### Crystals of space group P2/m compared by minimum optical phonon frequency and mean nearest-neighbour distance

The table covers 19 crystals of space group P2/m. For each one it lists the minimum optical phonon frequency and mean nearest-neighbour distance, as calculated in UPET with PET-OMat-S.

| crystal | min. optical phonon at Γ (cm⁻¹) | mean nearest-neighbour distance (Å) |
|---|---|---|
| HfNb7N8 | −168.7 | 2.191 |
| NaCrMoS4 | −168.4 | 2.466 |
| Zr2CrMo5N8 | −164.5 | 2.159 |
| Ta3Nb2Ru5 | −82.8 | 2.669 |
| In2Au3Pd2Si3 | −40.8 | 2.607 |
| SrZrZn4Sb4 | 26.7 | 2.803 |
| TiNb2MoN4 | 37.7 | 2.195 |
| In6CoCu2Pd3 | 38.8 | 2.688 |
| MnFe2CoPt2 | 42.2 | 2.534 |
| Mn4Fe3Pd3Pt2 | 65.4 | 2.668 |
| ScAlSeS2 | 72.7 | 2.458 |
| Fe7Co6Ni | 84.8 | 2.457 |
| Y6ScInN8 | 89.8 | 2.395 |
| Al3Co2Ag | 97.4 | 2.475 |
| CoNiSe4 | 98.6 | 2.416 |
| YScIn2N4 | 101.9 | 2.328 |
| MgReS4 | 110.4 | 2.353 |
| FeRuTe2Se2 | 112.6 | 2.467 |
| AlCo3Ni4 | 140.8 | 2.448 |

If we sort the table by mean nearest-neighbour distance, SrZrZn4Sb4 comes out on top with 2.803 Å and Zr2CrMo5N8 at the bottom with 2.159 Å. Sorting the table by mean nearest-neighbour distance does not put the minimum optical phonon frequency in any recognisable order. A similar mean nearest-neighbour distance does not mean a similar minimum optical phonon frequency. For NaCrMoS4 the values are 2.466 Å and −168.4 cm⁻¹, for AlCo3Ni4 they are 2.448 Å and 140.8 cm⁻¹.

If a negative number appears among the phonon frequencies below, it represents an imaginary frequency, and that signals that the structure is not stable in this form.